### Crystals of four elements: calculated maximum atomic spin moment and density

Using rev-vdW-DF2 within VASP, we calculated the maximum atomic spin moment and density of 7 crystals of four elements. The results are collected in the table. The mean atomic mass is fixed by the chemical formula and therefore does not depend on the calculations.

```
crystal     structure  mean atomic mass (u)  max. spin moment of an atom (μB)  density (g/cm³)
Co2SeI2O         Pmm2                    78                             0.854            6.294
ZrNbVS6          P3m1                    47                             1.080            4.062
LiAuReCl6          R3                    67                             2.254            4.956
MnNiSb2S6          C2                    55                             2.449            4.479
MnBePCl            Cm                    33                             3.907            2.798
MnGeBi2Te5       P3m1                   132                             4.150            7.155
ZrMnBr2O2        Pmm2                    56                             4.349            4.543
```

Among the crystals considered, MnGeBi2Te5 has the highest density (7.155 g/cm³), while MnBePCl has the lowest (2.798 g/cm³). Ordering the crystals by mean atomic mass yields exactly the same sequence as ordering them by density, without exception.